## Calculated surface energy and mean nearest-neighbour distance for films that contain cobalt

The table lists surface energy and mean nearest-neighbour distance for 9 films that contain cobalt, calculated at the MACE-MPA-0 level with MACE.

```
crystal         crystal structure    film  surface energy (J/m²)  mean nearest-neighbour distance (Å)
CoPt(11-20)                  R-3m   6.8 Å                    2.1                                2.551
Al6Co(100)                   C2/m   4.3 Å                    1.1                                2.478
Co2Rh(010)                   Immm   9.0 Å                    2.4                                2.476
TiAl2Co2(110)                I4mm   4.0 Å                    1.9                                2.396
CoNiSi(110)          half-Heusler   9.5 Å                    1.5                                2.305
CoNiSi4(100)                 C2/m  18.6 Å                    1.3                                2.305
CoPtSiGe(010)              Pmc2_1   6.0 Å                    1.5                                2.287
Sr4CoCuN4(100)               C2/m   6.2 Å                    0.6                                2.128
Co2B(101)                  I4/mcm   6.5 Å                    2.7                                2.035
```

The surface energy and the mean nearest-neighbour distance show no clear relation in this table.